Listed below are 17 crystals of space group P4/mmm with their formation energy and mean nearest-neighbour distance, as calculated with PBEsol in Quantum ESPRESSO 7.5.

```
crystal      formation energy (eV/atom)  mean nearest-neighbour distance (Å)
BaMgSn2O6                         -1.92                               2.1894
BaCa2PbO                          -1.48                               2.7130
CaCuO2                            -1.86                               2.0518
Sr2NbFeO6                         -2.62                               2.0928
TiWN2                             -1.02                               2.1252
SrLi4Se2I2                        -1.38                               2.6775
NaSr2AuO4                         -1.87                               2.1905
SrSnSO2                           -1.66                               2.3179
NaLaPb2O6                         -1.60                               2.2716
Ba2SrTi3O9                        -3.24                               2.1277
FeCo6Pt                            0.00                               2.4791
SrLi4Se2Br2                       -1.49                               2.6088
BaSrW2O6                          -2.47                               2.1557
Ca2NbFeO6                         -2.56                               2.0423
CdAuPd6                           -0.15                               2.7814
ZnCdSn2O4                         -0.92                               2.3753
Li5TiAs2N                         -0.76                               2.1918
```

A larger mean nearest-neighbour distance mostly went together with a higher formation energy. The tendency did not hold for SrSnSO2 and TiWN2. With a larger mean nearest-neighbour distance (2.3179 Å against 2.1252 Å), SrSnSO2 nevertheless had the lower formation energy of the two (-1.66 eV/atom against -1.02 eV/atom).

The formation energy ranged from -3.24 eV/atom for Ba2SrTi3O9 to 0.00 eV/atom for FeCo6Pt. Divided into the 11 crystals that contain oxygen and the remaining ones, the table gave mean values of formation energy of -2.02 eV/atom and -0.80 eV/atom.